Here we consider 13 films with (001) faces and report their surface energy and work function, which were calculated at the PBEsol level with GPAW 26.7.0.

| crystal | crystal structure | film | surface energy (J/m²) | work function (eV) |
|---|---|---|---|---|
| TaMo2(001) | Cmcm | 9.0 Å | 3.07 | 4.596 |
| MnFe2Ni3(001) | P2/m | 12.2 Å | 2.55 | 5.034 |
| Co2Cu3(001) | Immm | 18.4 Å | 1.96 | 4.837 |
| TiAl2(001) | I4_1/amd | 18.1 Å | 1.75 | 4.318 |
| CoGe(001) | P2_13 | 4.6 Å | 1.56 | 4.634 |
| Si(001) | I4_1/amd | 9.8 Å | 1.16 | 4.328 |
| SrSi2(001) | P4_332 | 4.9 Å | 0.92 | 3.382 |
| Ca2CuO3(001) | Immm | 18.1 Å | 0.86 | 2.719 |
| Li4RhH4(001) | I4/m | 8.1 Å | 0.71 | 3.107 |
| Li(001) | fcc | 15.1 Å | 0.52 | 3.179 |
| SnSb(001) | rock salt | 15.2 Å | 0.37 | 4.267 |
| K(001) | bcc | 5.2 Å | 0.13 | 2.241 |
| CsO2(001) | I4/mmm | 14.3 Å | 0.12 | 4.147 |

- The work function ranges from 2.241 eV for K(001) to 5.034 eV for MnFe2Ni3(001).
- A higher surface energy generally goes along with a larger work function in this set.
- An example of an exception is provided by Ca2CuO3(001) and CsO2(001). The surface energy is higher for Ca2CuO3(001) (0.86 J/m²) than for CsO2(001) (0.12 J/m²), but the work function is smaller for Ca2CuO3(001), at 2.719 eV against 4.147 eV.